**Elastic constant C11 and longitudinal speed of sound for a set of crystals that contain iodine**

The elastic constant C11 and longitudinal speed of sound of 8 crystals that contain iodine were calculated with SevenNet 0.13.0 at the SevenNet-l3i5 level and are collected in the table.

\begin{tabular}{lrrr}
\hline
crystal & structure & C11 (GPa) & longitudinal speed of sound (km/s) \\
\hline
SrZrI2 & P-3m1 & 68.95 & 3.50 \\
BaSrIN & R3m & 58.94 & 3.42 \\
SrHfI2 & P-3m1 & 78.64 & 3.30 \\
CuI & wurtzite & 58.88 & 3.23 \\
K2Na2I2O & I4/mmm & 27.75 & 3.02 \\
RbPbI3 & cubic perovskite & 45.02 & 2.63 \\
Cs2TiI3Br3 & R3m & 10.91 & 1.67 \\
Cs2HfI3Br3 & R3m & 11.55 & 1.62 \\
\hline
\end{tabular}

On the whole, the longitudinal speed of sound is higher where the elastic constant C11 is higher. Not every pair fits. SrHfI2 has an elastic constant C11 of 78.64 GPa and SrZrI2 one of 68.95 GPa, yet the longitudinal speed of sound of SrHfI2 (3.30 km/s) is lower than that of SrZrI2 (3.50 km/s).

Of these crystals, SrHfI2 has the highest elastic constant C11, at 78.64 GPa, whilst Cs2TiI3Br3 has the lowest elastic constant C11, at 10.91 GPa. Splitting the table, the 3 crystals that contain strontium give a mean elastic constant C11 of 68.84 GPa, the remainder 30.82 GPa.

Some of these crystals exist only on paper, and calculations of this sort do not show which of them can be made.